### Films with (0001) faces that contain arsenic: mean nearest-neighbour distance and work function from calculation

GPAW calculations at the PBEsol level supplied the mean nearest-neighbour distance and work function of the 7 films with (0001) faces that contain arsenic collected here.

```
crystal          crystal structure                     film  mean nearest-neighbour distance (Å)  work function (eV)
Sb3As(0001)                      –  15 Å, As at the surface                                2.857                 4.9
Sb2As(0001)                      –  11 Å, As at the surface                                2.842                 5.0
SbAs(0001)                       –   7 Å, As at the surface                                2.802                 5.0
TaGeAs(0001)                     –   9 Å, As at the surface                                2.637                 4.5
Ta5Ge6As4(0001)                  –  11 Å, As at the surface                                2.636                 4.4
TaSiAs(0001)                     –   9 Å, As at the surface                                2.595                 4.5
GaAs(0001)                    R-3m                   20.0 Å                                2.474                 4.3
```

Across the table, mean nearest-neighbour distances run from 2.474 Å for GaAs(0001) to 2.857 Å for Sb3As(0001). As a rule, though not without exceptions, the work function is larger where the mean nearest-neighbour distance is larger. Sb3As(0001) and SbAs(0001) do not fit the pattern. The mean nearest-neighbour distance of Sb3As(0001), 2.857 Å, is larger than that of SbAs(0001), 2.802 Å, but its work function is smaller: 4.9 eV versus 5.0 eV.